Defect formation energy and maximum shift of a host atom in point defects in crystals that contain nitrogen

Here we look at 7 point defects in crystals that contain nitrogen. The table shows their defect formation energy and maximum shift of a host atom. We calculated these values with MACE-MPA-0, using MACE.

| crystal | crystal structure | defect | defect formation energy (eV) | max. shift of a host atom (Å) |
|---|---|---|---|---|
| ZrTiN2 | R-3m | Zr-on-Ti antisite, cell of 28 atoms | 0.169 | 0.071 |
| MoN | P6_3/mmc | Mo vacancy (site 1 of 2), cell of 31 atoms | 0.902 | 0.138 |
| Ge3N4 | P31c | Cu interstitial, cell of 29 atoms | 1.853 | 0.096 |
| Sc3InN4 | Cmmm | N vacancy (next to 1 In and 5 Sc), cell of 31 atoms | 3.325 | 0.159 |
| Si2GeN4 | P2_1/m | Si-on-Ge antisite, cell of 28 atoms | −2.358 | 0.082 |
| GaAlN2 | P3m1 | O interstitial, cell of 49 atoms | 1.252 | 0.523 |
| InAlN2 | I-42d | Al vacancy, cell of 31 atoms | 8.783 | 0.225 |

Which crystal has the largest maximum shift of a host atom? The answer is the O interstitial in GaAlN2, with 0.523 Å. The smallest maximum shift of a host atom is found for the Zr-on-Ti antisite in ZrTiN2, with 0.071 Å. There is a tendency in the table. Crystals with a higher defect formation energy generally show a larger maximum shift of a host atom. It holds for most crystals, but not necessarily for all. Here is one exception. The defect formation energy of the N vacancy in Sc3InN4 is 3.325 eV, and that of the O interstitial in GaAlN2 is 1.252 eV. So the N vacancy in Sc3InN4 has the higher defect formation energy. But the maximum shift of a host atom of the N vacancy in Sc3InN4 is smaller: 0.159 Å, compared with 0.523 Å for the O interstitial in GaAlN2.